Calculated density and lattice parameter a of crystals of space group P-43m that contain phosphorus

The table below lists the density and lattice parameter a of 7 crystals of space group P-43m that contain phosphorus, all calculated with PBE in VASP 6.6.1.

```
crystal  density (g/cm³)  a (Å)
Ga4Bi3P              6.5   6.21
Mo3P4                5.6   4.94
IrB3P4               5.4   4.76
Ga4PN3               5.3   4.80
Ga4Sb3P              5.1   6.04
Ga4As3P              4.8   5.69
SiP7                 2.5   5.46
```

Judging from these values, lattice parameter a and density are not related in any evident manner. Among these crystals, the largest lattice parameter a belongs to Ga4Bi3P (6.21 Å) and the smallest lattice parameter a to IrB3P4 (4.76 Å).